### Computed outward shift of the neighbours, maximum shift of a host atom and defect formation energy of point defects in crystals that contain calcium

This table covers 13 point defects in crystals that contain calcium. The outward shift of the neighbours, maximum shift of a host atom and defect formation energy shown for each were calculated with PET-OMAD-S, with UPET 0.3.1 as the code.

| crystal | crystal structure | defect | mean outward shift of neighbours (Å) | max. shift of a host atom (Å) | defect formation energy (eV) |
|---|---|---|---|---|---|
| CaZn2Sb2 | P-3m1 | Ca vacancy, cell of 29 atoms | -0.104 | 0.107 | 3.127 |
| CaAl2Si2 | P-3m1 | Ca vacancy, +1% biaxial strain in the (0001) plane, cell of 29 atoms | -0.068 | 0.079 | 3.554 |
| Ca3Ag3SbAs2 | P-62m | Ag-on-Ca antisite, cell of 27 atoms | -0.037 | 0.428 | 2.907 |
| Ba2CaNb4PbO12 | I4/mmm | Pb-on-Ba antisite, cell of 40 atoms | -0.015 | 0.395 | 4.324 |
| CaMg2 | P6_3/mmc | Ca vacancy, cell of 35 atoms | -0.001 | 0.114 | 1.227 |
| CaZn2Si2 | Imm2 | Si vacancy (4-fold site), cell of 24 atoms | 0.000 | 0.093 | 0.536 |
| CaCu5 | P6/mmm | Cu vacancy (8-fold site), cell of 35 atoms | 0.009 | 0.047 | 1.055 |
| SrCaZr2Al8 | R3m | Al-on-Zr antisite (next to 12 Al, 1 Sr and 3 Zr), cell of 36 atoms | 0.011 | 0.169 | 1.940 |
| CaCuP | P6_3/mmc | P vacancy, cell of 23 atoms | 0.050 | 0.050 | 3.792 |
| CaYPS | Pmmm | Y vacancy, −1.6% biaxial strain in the (100) plane, cell of 31 atoms | 0.069 | 0.100 | 7.000 |
| CsCaI2Br | Pmmm | I-on-Br antisite, cell of 30 atoms | 0.112 | 0.197 | 0.735 |
| CaAu2Ge2 | I4/mmm | Ca-on-Au antisite, cell of 25 atoms | 0.231 | 0.246 | -0.280 |
| CaRh2B2 | Fddd | Ca-on-Rh antisite, cell of 30 atoms | 0.305 | 0.714 | 4.081 |

Of all the crystals listed, the Ca-on-Rh antisite in CaRh2B2 has the largest maximum shift of a host atom at 0.714 Å, while the Cu vacancy in CaCu5 has the smallest at 0.047 Å. In this table there is no clear relation between the outward shift of the neighbours and the maximum shift of a host atom. The energies below are for neutral defects, with the pure elements as the reference for atoms added or removed.